Table: density of states near the Fermi level, net spin moment per atom and degree of spin polarisation near the Fermi level for crystals of four elements

We ran revTPSS calculations in VASP on 7 crystals of four elements and collected their density of states near the Fermi level, net spin moment per atom and degree of spin polarisation near the Fermi level in the table below. The crystal structures were relaxed beforehand with PBE, not with the method used for these values. The mean atomic mass is not a calculated result. It follows directly from the formula.

```json
[
  {"crystal": "CoGe2TeO6", "structure": "Fm-3m", "DOS within 0.2 eV of the Fermi level (states/eV per atom)": 0.6, "net moment per atom (μB)": 0.301, "degree of spin polarisation (%)": 97.7, "mean atomic mass (u)": 42.8},
  {"crystal": "CoPb2TeO6", "structure": "Fm-3m", "DOS within 0.2 eV of the Fermi level (states/eV per atom)": 0.7, "net moment per atom (μB)": 0.305, "degree of spin polarisation (%)": 97.7, "mean atomic mass (u)": 69.7},
  {"crystal": "CaHfRu2O6", "structure": "R32", "DOS within 0.2 eV of the Fermi level (states/eV per atom)": 0.4, "net moment per atom (μB)": 0.200, "degree of spin polarisation (%)": 82.1, "mean atomic mass (u)": 51.7},
  {"crystal": "ZrRuPb2O6", "structure": "P4/mmm", "DOS within 0.2 eV of the Fermi level (states/eV per atom)": 0.3, "net moment per atom (μB)": 0.205, "degree of spin polarisation (%)": 71.8, "mean atomic mass (u)": 70.3},
  {"crystal": "Ba2RuPbO6", "structure": "C2/m", "DOS within 0.2 eV of the Fermi level (states/eV per atom)": 0.2, "net moment per atom (μB)": 0.194, "degree of spin polarisation (%)": 13.9, "mean atomic mass (u)": 67.9},
  {"crystal": "FeCo2SnC", "structure": "P4/mmm", "DOS within 0.2 eV of the Fermi level (states/eV per atom)": 0.5, "net moment per atom (μB)": 0.552, "degree of spin polarisation (%)": 11.7, "mean atomic mass (u)": 60.9},
  {"crystal": "Zr2VPd3Si3", "structure": "Amm2", "DOS within 0.2 eV of the Fermi level (states/eV per atom)": 0.4, "net moment per atom (μB)": 0.112, "degree of spin polarisation (%)": 7.9, "mean atomic mass (u)": 70.8}
]
```

The net spin moment per atom and the density of states near the Fermi level mostly rise together here, with a few crystals out of step. Take ZrRuPb2O6 (net spin moment per atom 0.205 μB, density of states near the Fermi level 0.3 states/eV per atom) and Zr2VPd3Si3 (net spin moment per atom 0.112 μB, density of states near the Fermi level 0.4 states/eV per atom). The first has the larger net spin moment per atom, but its density of states near the Fermi level is lower, which goes against the trend.

A calculation like this cannot show whether each crystal can be made, and a few of them are known only on paper.